For 7 point defects in crystals that contain chromium, substitution energy and maximum atomic spin moment were computed with LDA, using VASP, and are collected below.

| crystal | crystal structure | defect | substitution energy (eV) | max. spin moment of an atom (μB) |
|---|---|---|---|---|
| Cr2CuSe4 | spinel | Ti-doped, cell of 28 atoms | −2.076 | 2.6 |
| Cr5Te8 | C2/m | Ti-doped, cell of 26 atoms | −1.656 | 2.6 |
| CrAl2Fe | P4/mmm | Mo-doped, cell of 32 atoms | −0.066 | 2.2 |
| Nb2Cr2CN | P4mm | Co-doped, cell of 24 atoms | 0.638 | 0.5 |
| Cr2CdS4 | spinel | Bi-doped, cell of 28 atoms | 1.739 | 2.7 |
| Cr2F5 | C2/c | Mo-doped, cell of 28 atoms | 1.947 | 3.6 |
| MnCr2O4 | I4_1md | Pd-doped, cell of 28 atoms | 3.861 | 4.0 |

Of all entries, Pd-doped MnCr2O4 comes out with the highest substitution energy (3.861 eV) and Ti-doped Cr2CuSe4 with the lowest substitution energy (−2.076 eV). Crystals with a larger maximum atomic spin moment tend to have a higher substitution energy as well, though not in every case. An exception is Ti-doped Cr2CuSe4 against Co-doped Nb2Cr2CN. Its maximum atomic spin moment is larger (2.6 μB against 0.5 μB), yet its substitution energy is lower (−2.076 eV against 0.638 eV).

Neutral defects throughout, and the energies assume atoms are exchanged with the pure elements.